### Calculated defect formation energy and maximum gap near the Fermi level of point defects in crystals that contain germanium

Using VASP at the PBE level, the defect formation energy and maximum gap near the Fermi level were obtained for 9 point defects in crystals that contain germanium. They are listed below.

\begin{tabular}{lrrrr}
\hline
crystal & crystal structure & defect & defect formation energy (eV) & max. gap near the Fermi level (eV) \\
\hline
CaGe2O5 & P-1 & O vacancy (site 2 of 5), cell of 31 atoms & 3.431 & 2.00 \\
ZrGeSn2O8 & I-4 & O vacancy (next to 2 Sn and 1 Zr), cell of 23 atoms & 3.129 & 1.42 \\
Si4Ge & R-3m & Si-on-Ge antisite, cell of 30 atoms & -0.053 & 0.55 \\
Mg2SiGeN4 & Pc & Ge-on-Si antisite, cell of 32 atoms & 2.443 & 3.20 \\
Hf5GeN8 & I-4 & H interstitial, cell of 29 atoms & 0.778 & 1.76 \\
Si11Ge & Pmm2 & H interstitial, cell of 25 atoms & 1.416 & 0.36 \\
Si5Ge2 & R3m & Ge-on-Si antisite (site 2 of 10), cell of 42 atoms & 0.053 & 0.55 \\
GeTe & R3m & O interstitial, cell of 33 atoms & -0.538 & 0.44 \\
SiGe3O8 & Cmmm & O interstitial, cell of 25 atoms & 3.711 & 1.84 \\
\hline
\end{tabular}

Crystals with a larger maximum gap near the Fermi level mostly have a higher defect formation energy as well. The Si-on-Ge antisite in Si4Ge and the H interstitial in Si11Ge go against this: the Si-on-Ge antisite in Si4Ge has the larger maximum gap near the Fermi level (0.55 eV against 0.36 eV), yet its defect formation energy is lower (−0.053 eV against 1.416 eV). The Ge-on-Si antisite in Mg2SiGeN4 and the O interstitial in SiGe3O8 are a further exception. The Ge-on-Si antisite in Mg2SiGeN4 has the larger maximum gap near the Fermi level (3.20 eV against 1.84 eV), yet its defect formation energy of 2.443 eV is lower than that of the O interstitial in SiGe3O8, which is 3.711 eV. The largest maximum gap near the Fermi level belongs to the Ge-on-Si antisite in Mg2SiGeN4 (3.20 eV) and the smallest to the H interstitial in Si11Ge (0.36 eV).